# Calculated density and volume per atom for crystals of four elements

I calculated the density and volume per atom of 14 crystals of four elements with LDA in the unnamed code, and the results are in the table below. The mean atomic mass is given by the formula alone, so it is not a calculated result.

\begin{tabular}{lrrrr}
\hline
crystal & structure & density (g/cm³) & mean atomic mass (u) & volume per atom (Å³) \\
\hline
Li2S5N2O & C2 & 2.5 & 21.82 & 14.602 \\
Al6CuRuMo & I4mm & 4.8 & 46.94 & 16.376 \\
BaCaTi2O6 & P4/mmm & 5.3 & 36.91 & 11.586 \\
ZrSiGe2O8 & Cmm2 & 5.7 & 32.71 & 9.600 \\
BaSrTi2O6 & P4/mmm & 5.9 & 41.67 & 11.815 \\
CaMgHf2P4 & P4/mmm & 6.2 & 68.16 & 18.243 \\
SiGeSnPb & Pmm2 & 6.3 & 106.66 & 28.117 \\
Sr2ZrHfO6 & P4/mmm & 6.6 & 54.09 & 13.605 \\
CdPbSeS & I-4m2 & 7.7 & 107.66 & 23.326 \\
La2Co3AuSi4 & P-4m2 & 7.9 & 76.39 & 16.039 \\
HfTl4SnF12 & P-3m1 & 7.9 & 74.59 & 15.584 \\
BaSrHf2O6 & Pmc2\_1 & 8.3 & 67.79 & 13.593 \\
Mn6NiIrN2 & P4/mmm & 10.3 & 60.86 & 9.766 \\
FeNiPt2Si2 & R-3m & 11.0 & 93.48 & 14.107 \\
\hline
\end{tabular}

There is a general tendency for the mean atomic mass and the volume per atom to rise together, though not in every case. This does not hold for Mn6NiIrN2 and Li2S5N2O. Although Mn6NiIrN2 has a higher mean atomic mass, 60.86 u against 21.82 u, its volume per atom of 9.766 Å³ is smaller than the 14.602 Å³ of Li2S5N2O.